### Calculated volume per atom and density for crystals of space group P4/mmm

For 15 crystals of space group P4/mmm I calculated the volume per atom and density with PBE, using the unnamed plane-wave code, and collected the results in the table below. Only the mean atomic mass is not a result of the calculations, since it is just the formula weight divided by the number of atoms.

```
crystal	volume per atom (Å³)	mean atomic mass (u)	density (g/cm³)
Ta2CuPt	16.18	155.1	15.9
AuPd	16.58	151.7	15.2
ZnCdPt2	16.02	142.0	14.7
Ba3HfPb2O9	15.84	76.6	8.0
AlRu2Ge	13.61	75.4	9.2
Rb4Cd2CS2	31.45	71.4	3.8
MgCuPb2O4	16.75	70.8	7.0
Ti4Mn2BeOs	13.63	62.6	7.6
Ba3Ti2TaO9	13.42	55.5	6.9
K2OsMoO6	12.16	46.0	6.3
La2ScAlO6	12.31	44.6	6.0
Ti2GaCuS6	20.95	42.1	3.3
CrReO6	12.72	41.8	5.5
Ca2ScTaO6	13.14	40.2	5.1
Sc2TiAlO6	10.59	26.1	4.1
```

- The highest density in the table belongs to Ta2CuPt (15.9 g/cm³). The lowest belongs to Ti2GaCuS6 (3.3 g/cm³).
- There is a general tendency for the mean atomic mass to be higher when the density is higher, but it is a tendency, not a strict rule.
- Compare K2OsMoO6 with Rb4Cd2CS2. Although K2OsMoO6 has the higher density, 6.3 g/cm³ against 3.8 g/cm³, its mean atomic mass of 46.0 u is lower than that of Rb4Cd2CS2, 71.4 u.
- The atoms of Rb4Cd2CS2 are heavier than those of K2OsMoO6, yet Rb4Cd2CS2 is the less dense of the two. The reason is that they take up more room: 31.45 Å³ per atom against 12.16 Å³.

PBE usually gives volumes slightly larger than measured, and so densities slightly too low.